## Computed lattice parameter c and formation energy for crystals of space group P-3c1

Listed below are 6 crystals of space group P-3c1 with their lattice parameter c and formation energy, all calculated with PBE+U using VASP.

```
crystal       c (Å)  formation energy (eV/atom)
Ta2Co4O9     14.259                       -2.26
Ta2Mn2Fe2O9  14.286                       -2.53
Nb2Mn2Fe2O9  14.550                       -2.27
Fe4W2O9      14.406                       -1.61
Nb2V2Co2O9   14.385                       -2.36
V2Mn2Fe2O9   14.128                       -2.09
```

Fe4W2O9 has the highest formation energy in the set, -1.61 eV/atom, while Ta2Mn2Fe2O9 has the lowest formation energy, -2.53 eV/atom. In this set, the lattice parameter c does not follow the formation energy in any clear way.